### Calculated maximum gap near the Fermi level, maximum shift of a host atom, defect formation energy and outward shift of the neighbours of oxygen vacancies

Listed here are maximum gap near the Fermi level, maximum shift of a host atom, defect formation energy and outward shift of the neighbours for 13 oxygen vacancies. The values were obtained from calculations with r2SCAN+rVV10 in the unnamed plane-wave code.

| crystal | crystal structure | defect | max. gap near the Fermi level (eV) | max. shift of a host atom (Å) | defect formation energy (eV) | mean outward shift of neighbours (Å) |
|---|---|---|---|---|---|---|
| ScZn3GaO6 | R3m | O vacancy (site 1 of 6), cell of 32 atoms | 2.4 | 0.134 | 4.606 | −0.133 |
| ScZn3AlO6 | R3m | O vacancy (site 6 of 6), cell of 32 atoms | 1.4 | 0.417 | 6.011 | −0.075 |
| ZrO2 | P4_2/nmc | O vacancy, cell of 23 atoms | 3.0 | 0.083 | 6.396 | −0.043 |
| YTaO4 | P2/c | O vacancy (4-fold site), cell of 23 atoms | 2.4 | 0.100 | 6.478 | −0.033 |
| In2O3 | Pbcn | O vacancy (site 1 of 2), cell of 39 atoms | 1.3 | 0.190 | 4.380 | −0.033 |
| NbVO5 | Cm | O vacancy (next to 1 Nb and 2 V), cell of 27 atoms | 1.6 | 2.539 | 2.510 | −0.023 |
| Zr2HfTiO8 | C222 | O vacancy (next to 1 Ti and 2 Zr), cell of 35 atoms | 2.7 | 0.098 | 6.309 | −0.020 |
| Sc2AlGaO6 | R3 | O vacancy (site 2 of 2), cell of 39 atoms | 2.4 | 0.208 | 6.701 | −0.010 |
| Sr2GaSbO6 | I4/m | O vacancy (4-fold site), cell of 39 atoms | 2.0 | 0.222 | 4.112 | −0.005 |
| Y2ScAlO6 | R3 | O vacancy (next to 1 Al, 1 Sc and 2 Y), cell of 39 atoms | 3.0 | 0.071 | 7.139 | 0.004 |
| MgO | rock salt | O vacancy, cell of 53 atoms | 3.3 | 0.011 | 1.474 | 0.011 |
| WO3 | P6/mmm | O vacancy (site 2 of 2), cell of 23 atoms | 1.2 | 0.104 | 1.463 | 0.104 |
| ZrTiPb2O6 | P4mm | O vacancy (next to 1 Zr), cell of 29 atoms | 1.3 | 0.524 | 5.589 | 0.270 |

In general, the maximum shift of a host atom is smaller where the maximum gap near the Fermi level is larger. One exception is given by the O vacancy in NbVO5 and the O vacancy in WO3, with values of maximum gap near the Fermi level of 1.6 eV and 1.2 eV and values of maximum shift of a host atom of 2.539 Å and 0.104 Å. Here the crystal with the larger maximum gap near the Fermi level, the O vacancy in NbVO5, has the larger maximum shift of a host atom.

Another exception is found for the O vacancy in Sr2GaSbO6 and the O vacancy in In2O3. Although the O vacancy in Sr2GaSbO6 has the larger maximum gap near the Fermi level (2.0 eV against 1.3 eV), its maximum shift of a host atom of 0.222 Å is larger than that of the O vacancy in In2O3 (0.190 Å). The O vacancy in MgO shows the largest maximum gap near the Fermi level of the table and the O vacancy in WO3 the smallest. The defects are neutral, and their energies are given for atoms exchanged with the pure elements.